## The density and mean nearest-neighbour distance of crystals of four elements

For 9 crystals of four elements, the following table gives the density and mean nearest-neighbour distance as calculated with MACE-MPA-0 in MACE. Unlike the other columns, the mean atomic mass needs no calculation: it comes straight from the formula.

| crystal | density (g/cm³) | mean atomic mass (u) | mean nearest-neighbour distance (Å) |
|---|---|---|---|
| Cs2Li2SiO4 (P-1) | 4.093 | 41 | 2.0269 |
| CaZnCd2O4 (Pm) | 5.116 | 49 | 2.1143 |
| La2GaRuO6 (P4/mmm) | 7.344 | 54 | 2.1136 |
| BaYAg2O5 (P4/mmm) | 6.380 | 58 | 2.2387 |
| Si2GeSnSe8 (Pmmm) | 5.029 | 73 | 2.5254 |
| ZnCd3Se2S2 (P3m1) | 4.875 | 78 | 2.5538 |
| Mn2CoNiSb2 (R3m) | 7.648 | 79 | 2.5356 |
| ZrTa2SiC2 (P-3m1) | 10.106 | 84 | 2.3026 |
| CdPb6Te5Se2 (R3m) | 5.872 | 154 | 3.0043 |

A larger mean nearest-neighbour distance mostly goes with a higher mean atomic mass here, although the trend is not strict. ZnCd3Se2S2 goes against this: its mean nearest-neighbour distance is larger than that of ZrTa2SiC2 (2.5538 Å against 2.3026 Å), yet its mean atomic mass is lower (78 u against 84 u). Of all the crystals in the table, CdPb6Te5Se2 has the largest mean nearest-neighbour distance at 3.0043 Å, while Cs2Li2SiO4 has the smallest mean nearest-neighbour distance at 2.0269 Å.